Here we list density and minimum direct gap for 14 crystals of two elements. The calculations used BLYP and were run in SIESTA 5.4.2.

| crystal | structure | density (g/cm³) | minimum direct gap (eV) |
|---|---|---|---|
| Ta2O5 | Cm | 7.734 | 2.946 |
| Na3P | P6_3/mmc | 1.703 | 0.488 |
| SiO2 | Fddd | 2.315 | 5.507 |
| Ta2O5 | I4/mmm | 5.363 | 1.557 |
| ScN | zinc blende | 3.252 | 2.502 |
| ZnF2 | fluorite | 5.056 | 4.212 |
| HfO2 | P4_2/mnm | 8.899 | 3.707 |
| CdF2 | fluorite | 5.841 | 3.395 |
| SnO2 | P4_2/nmc | 6.606 | 0.212 |
| AlN | zinc blende | 3.099 | 4.188 |
| Ta2O5 | C2/c | 8.268 | 3.078 |
| HfO2 | Pca2_1 | 9.907 | 4.473 |
| TiO2 | P4_2/mnm | 4.030 | 1.755 |
| WO3 | P4/nmm | 6.516 | 0.453 |

The largest minimum direct gap belongs to SiO2 (5.507 eV). The smallest minimum direct gap belongs to SnO2 (0.212 eV). In this table, the density says little about the minimum direct gap.